Table of minimum direct gap, ionisation energy and electron affinity for films that contain copper

For 15 films that contain copper, the minimum direct gap, ionisation energy and electron affinity were calculated with PBE in SIESTA 5.4.2. The results follow. The geometries come from an earlier relaxation with PBEsol.

```
crystal            crystal structure                     film  minimum direct gap (eV)  ionisation energy (eV)  electron affinity (eV)
Li2AlCuAs2(11-20)                R3m                    4.1 Å                    1.344                    3.77                     2.4
CuScO2(11-20)               P6_3/mmc                    4.8 Å                    2.118                    3.92                     1.8
AlIn2Cu3O6(010)                 C2/m                    9.5 Å                    0.429                    4.11                     3.7
CuH(10-10)                  wurtzite                    4.9 Å                    1.712                    4.24                     4.0
InCu3O2(0001)                   R-3m                    6.5 Å                    0.946                    4.72                     3.8
Li3Cu2Br5(001)                     –  14 Å, Cu at the surface                    2.119                    4.79                     3.6
CuAsS(010)                      Pnma                    5.6 Å                    0.958                    4.82                     3.9
Cu2SnS3(010)                      Cc                   17.2 Å                    0.189                    4.87                     4.7
LuCuS2(11-20)                   P3m1                    3.8 Å                    2.175                    5.04                     2.9
CuAgI2(11-20)                   P3m1                    4.3 Å                    2.689                    5.05                     2.4
AlCuTe2(11-20)                  P3m1                    8.5 Å                    1.153                    5.09                     4.1
InCuSe2(110)                   I-42d                    6.1 Å                    1.057                    5.18                     4.5
CdCu2GeSe4(100)                I-42m                   14.3 Å                    0.705                    5.43                     4.8
MgCuO2(100)                   Pmn2_1                    6.6 Å                    0.584                    5.59                     5.1
TiCdCu2S4(100)                 I-42m                    8.2 Å                    0.729                    6.07                     5.5
```

No crystal in the table exceeds the electron affinity of TiCdCu2S4(100), which is 5.5 eV. None falls below that of CuScO2(11-20), which is 1.8 eV. A higher ionisation energy generally goes with a larger electron affinity.

The trend does not hold for CuAgI2(11-20) against CuH(10-10). Although CuAgI2(11-20) has a higher ionisation energy, 5.05 eV compared with 4.24 eV, its electron affinity of 2.4 eV is smaller than the 4.0 eV of CuH(10-10). CuAgI2(11-20) and AlCuTe2(11-20) have nearly the same ionisation energy, 5.05 eV and 5.09 eV, but clearly different electron affinities, 2.4 eV and 4.1 eV.